**Calculated maximum atomic spin moments of crystals of three elements**

This table gives calculated maximum atomic spin moments for 13 crystals of three elements. The method is r2SCAN, and the calculations were done in the unnamed plane-wave code. Before these calculations, the structures had been relaxed with PBE. The mean atomic mass is not a calculated result. It follows from the chemical formula.

```
crystal	max. spin moment of an atom (μB)	mean atomic mass (u)
CoPO4 (P3_121)	2.9	26
TiRuO4 (P2_1/c)	1.1	35
FeCo6Pt7 (P4/mmm)	3.3	127
Cr3WO8 (Pm)	2.2	39
Mn2FeO3 (P-3m1)	4.2	36
GaMo4S8 (F-43m)	0.2	55
FePd2Pt (Fmmm)	3.5	116
MgMnTe2 (P-4m2)	4.4	84
TiMoN2 (P3m1)	0.4	43
Ag2Pt3Ru5 (Cmmm)	1.3	131
Fe2Ni9Pt (P-3m1)	3.2	70
Fe2TeO6 (P4_2/mnm)	3.6	37
CoRuO3 (R3c)	2.6	42
```

The maximum atomic spin moment is largest for MgMnTe2, at 4.4 μB, and smallest for GaMo4S8, at 0.2 μB. Between the maximum atomic spin moment and the mean atomic mass, this table shows no clear connection. The 5 crystals that contain iron have a mean maximum atomic spin moment of 3.6 μB. For the others, the mean is 1.9 μB.